# A table of volume per atom, minimum optical phonon frequency, maximum zone-centre phonon frequency without LO shift and density for crystals that contain indium

The volume per atom, minimum optical phonon frequency, maximum zone-centre phonon frequency without LO shift and density of 12 crystals that contain indium fill the table below. None of these numbers is measured. SevenNet 0.13.0 computes them all with SevenNet-0+D3(BJ).

| crystal | volume per atom (Å³) | min. optical phonon at Γ (cm⁻¹) | max. phonon at Γ, no LO shift (cm⁻¹) | density (g/cm³) |
|---|---|---|---|---|
| InTe (P-6m2) | 35.4 | 10.38 | 206 | 5.7 |
| In2TeSe (P3m1) | 32.4 | 12.42 | 219 | 5.6 |
| GaInSe2 (R3m) | 27.3 | 34.86 | 254 | 5.2 |
| In2SeS (P-3m1) | 28.0 | 19.54 | 280 | 5.1 |
| GaInSeS2 (Cmc2_1) | 23.2 | 28.65 | 343 | 4.7 |
| Al2Ga2InP5 (Imm2) | 21.1 | 55.73 | 412 | 3.6 |
| La2TiInO6 (R-3) | 13.3 | 26.59 | 529 | 6.7 |
| ScInN2 (R-3m) | 11.8 | 149.96 | 559 | 6.6 |
| La2AlInO6 (R-3) | 12.5 | 55.17 | 691 | 6.8 |
| NbInO4 (P2/c) | 12.4 | 104.55 | 775 | 6.1 |
| ScAl2InO6 (P2_1/c) | 11.0 | -58.94 | 781 | 4.7 |
| In4SiSnO10 (Amm2) | 13.5 | -281.90 | 781 | 5.9 |

The table shows an opposing tendency: a larger volume per atom usually goes with a lower maximum zone-centre phonon frequency without LO shift. The trend does not hold for In4SiSnO10 and ScInN2. The volume per atom of In4SiSnO10 (13.5 Å³) exceeds that of ScInN2 (11.8 Å³), while the maximum zone-centre phonon frequency without LO shift of In4SiSnO10 (781 cm⁻¹) is higher than the 559 cm⁻¹ of ScInN2. On average, the volume per atom comes to 12.5 Å³ for the 5 crystals that contain oxygen and to 25.6 Å³ for the rest.

The phonon table follows a common convention: it writes imaginary frequencies as negative values. Any such value signals that the structure is not stable as it stands. Whether every one of these crystals can be made is a question such calculations leave open. Some exist only on paper.